### Crystals that contain sodium and their band gaps

Below you'll find the band gaps of 8 crystals that contain sodium. Everything was calculated in GPAW at the HSE06@PBE level. Before any of this, the crystal structures were relaxed using r2SCAN. The mean atomic mass follows directly from the chemical formula, so no calculation was needed for it.

```
crystal             band gap (eV)  mean atomic mass (u)
NaLiTa2O6 (Amm2)             4.39                 48.78
Na3NbS4 (I-43m)              2.94                 36.26
Na3SbSe4 (I-43m)             2.00                 63.33
NaLaSn2O6 (P4/mmm)           3.34                 49.53
NaNbO3 (R3c)                 4.78                 32.78
NaHSO4 (P2_1/c)              7.79                 17.15
Na2NbBiO6 (Fm-3m)            2.66                 44.39
NaNbO3 (Amm2)                4.01                 32.78
```

- Of all the crystals listed, NaHSO4 comes out with the largest band gap, 7.79 eV, while Na3SbSe4 has the smallest, 2.00 eV.
- Crystals with a larger band gap mostly have a lower mean atomic mass.
- NaLiTa2O6 and Na3NbS4 don't follow the trend. The band gap of NaLiTa2O6 is 4.39 eV, that of Na3NbS4 2.94 eV, yet NaLiTa2O6 has the higher mean atomic mass: 48.78 u against 36.26 u.
- There's a further exception with Na2NbBiO6 and NaLaSn2O6. The band gap of NaLaSn2O6 (3.34 eV) is larger than that of Na2NbBiO6 (2.66 eV), and yet the mean atomic mass of NaLaSn2O6, 49.53 u, is higher than that of Na2NbBiO6, 44.39 u.